Crystals of space group P2/m that contain oxygen, lattice parameter b, formation energy and minimum direct gap from calculation

The table lists the calculated lattice parameter b, formation energy and minimum direct gap of 8 crystals of space group P2/m that contain oxygen, obtained with PBE in Quantum ESPRESSO.

| crystal | b (Å) | formation energy (eV/atom) | minimum direct gap (eV) |
|---|---|---|---|
| SrCaLi8B4O12 | 3.5508 | −2.45 | 4.6 |
| SrLi8CdB4O12 | 3.5226 | −2.28 | 3.6 |
| SrLi8MgB4O12 | 3.4131 | −2.40 | 4.7 |
| NaLiIr2O4 | 3.2236 | −0.96 | 1.4 |
| ScGaCu2O4 | 3.1356 | −1.80 | 1.4 |
| ScAlCu2O4 | 3.0622 | −2.16 | 2.1 |
| HfTi3O8 | 3.0482 | −3.12 | 2.0 |
| AlGaCu2O4 | 2.9472 | −1.66 | 1.3 |

SrCaLi8B4O12 has the largest lattice parameter b in the table, at 3.5508 Å, and AlGaCu2O4 the smallest, at 2.9472 Å. Crystals with a larger minimum direct gap generally have a larger lattice parameter b. Although the minimum direct gap of ScAlCu2O4 is larger than that of NaLiIr2O4 (2.1 eV against 1.4 eV), its lattice parameter b is smaller (3.0622 Å against 3.2236 Å). Crystals that contain boron, 3 in number, average a lattice parameter b of 3.4955 Å, the others 3.0834 Å.